Crystals of three elements: effective electron mass and minimum direct gap

In this table, 8 crystals of three elements appear with their effective electron mass and minimum direct gap. None of the numbers were measured. All were calculated with PBE in VASP.

| crystal | structure | electron mass (mₑ) | minimum direct gap (eV) |
|---|---|---|---|
| HfTiS4 | P2_1/m | 0.5 | 0.6 |
| Zr3HfSe8 | I-42m | 0.2 | 0.7 |
| NaCu7O4 | C2/m | 1.4 | 0.8 |
| Ga4InN5 | Imm2 | 0.1 | 0.8 |
| MgZn4O5 | R3m | 0.2 | 0.9 |
| SiTeO4 | Cmmm | 1.0 | 0.9 |
| Rb4SnS4 | P-43m | 0.4 | 1.9 |
| ScInN2 | I-42d | 0.5 | 2.2 |

Between effective electron mass and minimum direct gap there is no evident trend across the listed crystals.